# Table of effective hole mass and band gap for crystals that contain molybdenum

Calculations with r2SCAN in VASP give the effective hole mass and band gap of the 7 crystals that contain molybdenum listed below. The geometries are those obtained by relaxing each crystal with r2SCAN+rVV10.

\begin{tabular}{lrrr}
\hline
crystal & structure & hole mass (mₑ) & band gap (eV) \\
\hline
WMoO6 & Pmn2\_1 & 1.7 & 1.679 \\
Mo4Te7Se & Cm & 1.6 & 0.821 \\
MoTeSe & Cm & 1.2 & 0.812 \\
WMo3Se8 & Pmm2 & 0.9 & 1.016 \\
WMo3S8 & Pmm2 & 0.7 & 1.023 \\
MoTeSe & P6\_3mc & 1.1 & 0.820 \\
WMoTeS3 & P2\_1/m & 1.0 & 0.721 \\
\hline
\end{tabular}

Knowing the band gap of a crystal here says little about its effective hole mass. WMoO6 has the largest band gap in the table, 1.679 eV, and WMoTeS3 has the smallest, at 0.721 eV.